The minimum direct gap, ionisation energy and electron affinity of 12 films with (10-10) faces were computed with HSE06@PBE. GPAW was used for all runs, and the table shows the results. Before these calculations, the structures had been relaxed with LDA.

| crystal | crystal structure | film | minimum direct gap (eV) | ionisation energy (eV) | electron affinity (eV) |
|---|---|---|---|---|---|
| GaAs(10-10) | – | 10 Å, As at the surface | 1.77 | 5.243 | 3.55 |
| InP(10-10) | wurtzite | 7.1 Å | 1.93 | 5.524 | 3.59 |
| SiC(10-10) | wurtzite | 13.3 Å, H-capped | 4.03 | 5.551 | 2.00 |
| ZnS(10-10) | P6_3mc | 4.3 Å | 1.87 | 5.603 | 3.73 |
| AlP(10-10) | wurtzite | 10.0 Å | 2.74 | 6.162 | 3.58 |
| MgCd3O4(10-10) | – | 12 Å, Mg at the surface | 1.57 | 6.251 | 4.68 |
| K2BrCl(10-10) | R-3m | 5.1 Å | 4.98 | 6.303 | 1.32 |
| AlN(10-10) | wurtzite | 10.7 Å | 4.06 | 6.522 | 2.56 |
| AlInS3(10-10) | P6_3/mmc | 6.8 Å | 2.06 | 6.528 | 4.47 |
| CdO(10-10) | – | 12 Å, Cd at the surface | 1.05 | 6.640 | 5.59 |
| Mg2ZnO3(10-10) | P-3m1 | 5.1 Å | 3.71 | 7.180 | 3.47 |
| Al2GaInO6(10-10) | P-3m1 | 5.4 Å | 3.44 | 7.486 | 4.04 |

- Of all crystals in the table, K2BrCl(10-10) has the largest minimum direct gap and CdO(10-10) the smallest.
- As a tendency, the minimum direct gap is smaller in crystals whose electron affinity is larger.
- Al2GaInO6(10-10) and GaAs(10-10) break the tendency. With 4.04 eV, Al2GaInO6(10-10) has a larger electron affinity than GaAs(10-10), which has 3.55 eV. Yet the minimum direct gap of Al2GaInO6(10-10), 3.44 eV, is larger than that of GaAs(10-10), 1.77 eV.
- AlInS3(10-10) and ZnS(10-10) also break the trend. AlInS3(10-10) has the larger electron affinity (4.47 eV against 3.73 eV), but its minimum direct gap is larger (2.06 eV against 1.87 eV).